## Comparing work function and surface energy across films with (100) faces

The table lists 14 films with (100) faces together with their work function and surface energy. All values were calculated with r2SCAN in VASP.

| crystal | crystal structure | film | work function (eV) | surface energy (J/m²) |
|---|---|---|---|---|
| ZrHf3Ti2N6(100) | C2/m | 4.7 Å | 3.3 | 3.1 |
| VNi2(100) | Immm | 7.5 Å | 4.4 | 2.8 |
| TaW2Si6(100) | C2/m | 15.8 Å | 4.4 | 2.4 |
| OsS2(100) | Pnnm | 4.5 Å | 5.1 | 2.3 |
| TiTaSi4(100) | Amm2 | 8.8 Å | 4.6 | 1.9 |
| ThCu2Si2(100) | I4/mmm | 8.2 Å | 4.1 | 1.7 |
| TaAs2(100) | C2/m | 8.1 Å | 4.8 | 1.6 |
| InPd2(100) | Pnma | 5.6 Å | 4.4 | 1.3 |
| Lu2Pd2Pb(100) | P4/mbm | 3.8 Å | 3.7 | 1.3 |
| TiNiSiGe(100) | Pmn2_1 | 7.7 Å | 4.3 | 1.2 |
| SrPd2Ge2(100) | I4/mmm | 6.5 Å | 3.6 | 1.0 |
| InAu3Sb2(100) | I4/mmm | 7.9 Å | 4.7 | 0.7 |
| AuSn4(100) | Ccce | 9.8 Å | 4.3 | 0.5 |
| TlAuSe2(100) | I-4m2 | 5.5 Å | 5.0 | 0.1 |

The work function is largest for OsS2(100) (5.1 eV) and smallest for ZrHf3Ti2N6(100) (3.3 eV). The work function and the surface energy show no clear relation in this table. It helps to look at a subset. Among the crystals, 3 contain palladium. Their mean work function is 3.9 eV, against 4.5 eV for the remaining ones.